This brief records the Poisson's ratio, Young's modulus and elastic constant C11 calculated for 11 crystals that contain nickel. All values came from PET-OMat-S calculations run in UPET 0.3.1.

```
crystal                Poisson's ratio  Young's modulus (GPa)  C11 (GPa)
CoNi2Ru (R-3m)                   0.292                    268     387.83
Al3CoNiIr (P4mm)                 0.281                    240     272.44
Co2NiPt (P3m1)                   0.309                    238     364.38
NiCuRu (I4mm)                    0.320                    213     298.17
Mn2NiO3 (P-3m1)                  0.292                    194     263.07
Al3NiPtRh (P4mm)                 0.355                    153     216.40
NiCu2Ag (I-4m2)                  0.360                    119     169.39
CoNiSi (half-Heusler)            0.442                     56     180.59
BaZn2Ni (R3m)                    0.333                     42      90.04
Ni2BiBr (P-4m2)                  0.406                     30      69.80
NiRh2Ge3 (P-3m1)                 0.478                     17     183.51
```

The Young's modulus mostly fell as the Poisson's ratio rose across the table. NiCu2Ag (Poisson's ratio 0.360, Young's modulus 119 GPa) and BaZn2Ni (Poisson's ratio 0.333, Young's modulus 42 GPa) did not fit: the crystal with the higher Poisson's ratio had the higher Young's modulus. Of all entries, NiRh2Ge3 gave the highest Poisson's ratio (0.478) and Al3CoNiIr the lowest (0.281).